10 point defects in crystals that contain titanium with their maximum shift of a host atom, defect formation energy and outward shift of the neighbours, calculated with PET-OMat-S in UPET.

```
crystal,crystal structure,defect,max. shift of a host atom (Å),defect formation energy (eV),mean outward shift of neighbours (Å)
Li2TiO3,Immm,"Ti vacancy, cell of 29 atoms",0.37,14.073,0.19
Hf3TiC4,Pmmm,"Ti vacancy, cell of 31 atoms",0.19,8.216,0.14
Ti3Se4,P6_3/m,"Se vacancy (6-fold site), cell of 27 atoms",0.08,1.499,0.04
Zr2HfTiN4,Pmm2,"Zr vacancy (site 2 of 2), cell of 31 atoms",0.11,2.961,0.03
HfTiW4,F-43m,"Ti vacancy, cell of 23 atoms",0.02,4.889,0.01
Ti2WMoH2,Cm,"W-on-Mo antisite, cell of 24 atoms",0.03,0.127,0.01
TiAl3Ni2,P-3m1,"Al vacancy (next to 6 Al and 6 Ni), cell of 23 atoms",0.05,2.000,-0.01
HfTiSi2,Pmc2_1,"Ti vacancy, cell of 31 atoms",0.08,3.222,-0.04
TiAl2Ag,P4/mmm,"Ag vacancy, cell of 31 atoms",0.06,0.513,-0.04
BaTiAg2S4,I222,"Ti-on-Ag antisite, cell of 32 atoms",0.97,-0.478,-0.17
```

The Ti vacancy in Li2TiO3 has the largest outward shift of the neighbours (0.19 Å), and the Ti-on-Ag antisite in BaTiAg2S4 has the smallest outward shift of the neighbours (-0.17 Å). Where outward shift of the neighbours is larger, defect formation energy is mostly higher as well. The Se vacancy in Ti3Se4 and the Ti vacancy in HfTiSi2 go against this. The Se vacancy in Ti3Se4 has the larger outward shift of the neighbours (0.04 Å against -0.04 Å) but a lower defect formation energy (1.499 eV against 3.222 eV).